## Table of mean nearest-neighbour distance, formation energy and density for crystals that contain tin

MACE calculations with MACE-MPA-0 gave the mean nearest-neighbour distance, formation energy and density of the 12 crystals that contain tin in the table. The mean atomic mass is taken from the formula, not computed.

| crystal | structure | mean nearest-neighbour distance (Å) | formation energy (eV/atom) | mean atomic mass (u) | density (g/cm³) |
|---|---|---|---|---|---|
| Si16Ge2SnPb | Pm | 2.395 | 0.10 | 46.03 | 3.4 |
| CuAg2Sn | Pmm2 | 2.876 | 0.05 | 99.50 | 9.3 |
| Ni6Cu2AuSn3 | P-3m1 | 2.571 | -0.13 | 86.03 | 10.3 |
| Nb3Sn | Pm-3n | 2.748 | -0.20 | 99.36 | 8.7 |
| TaRu2Sn | Heusler | 2.735 | -0.29 | 125.45 | 13.2 |
| Sn4Te2SeS5 | Cm | 2.676 | -0.29 | 80.78 | 4.9 |
| CdSnSe2 | P-4m2 | 2.769 | -0.39 | 97.27 | 4.7 |
| CdSnS2 | R-3m | 2.811 | -0.45 | 73.81 | 5.3 |
| CsSnI2Cl | P4/mmm | 3.221 | -1.26 | 108.17 | 4.0 |
| MgSnO2 | P-6m2 | 2.207 | -1.63 | 43.75 | 4.7 |
| Ba3Sn4PbO12 | Pmm2 | 2.214 | -2.13 | 64.30 | 7.4 |
| Hf3SnO8 | P2 | 2.052 | -3.22 | 65.18 | 8.7 |

Sorting by mean atomic mass roughly sorts by mean nearest-neighbour distance as well, with larger mean nearest-neighbour distances mostly among crystals of higher mean atomic mass. Not every pair fits. Although the mean atomic mass of TaRu2Sn is higher than that of CdSnS2 (125.45 u, 73.81 u), its mean nearest-neighbour distance, 2.735 Å, is smaller than the 2.811 Å of CdSnS2. Compared with Si16Ge2SnPb, Hf3SnO8 too combines a higher mean atomic mass (65.18 u against 46.03 u) with a smaller mean nearest-neighbour distance (2.052 Å against 2.395 Å). CsSnI2Cl has the largest mean nearest-neighbour distance in the table (3.221 Å), and Hf3SnO8 has the smallest mean nearest-neighbour distance (2.052 Å).